### A survey of mean nearest-neighbour distance, Young's modulus and density in crystals of space group P4/nmm

For 8 crystals of space group P4/nmm, we collect here the mean nearest-neighbour distance, Young's modulus and density as calculated with SevenNet-0 using SevenNet 0.13.0.

```
crystal,mean nearest-neighbour distance (Å),Young's modulus (GPa),density (g/cm³)
ZrMoN2,2.142,132.0,7.99
CoPdGe,2.397,88.7,9.62
NiSiGe,2.410,58.9,6.03
ZrSeO,2.448,137.6,6.70
CoNiCu4Ag2,2.610,75.4,9.20
LaSnO,2.614,37.0,6.45
LaPbO,2.660,41.2,7.93
Na2Ag2TeSe,2.921,26.8,5.32
```

In this set the Young's modulus and the mean nearest-neighbour distance pull in opposite directions: where the Young's modulus is higher, the mean nearest-neighbour distance is mostly smaller. Still, there are departures from the trend, such as ZrSeO and CoPdGe. Here ZrSeO has the higher Young's modulus, at 137.6 GPa against 88.7 GPa, while its mean nearest-neighbour distance is larger, at 2.448 Å against 2.397 Å. The Young's modulus spans from 26.8 GPa for Na2Ag2TeSe up to 137.6 GPa for ZrSeO.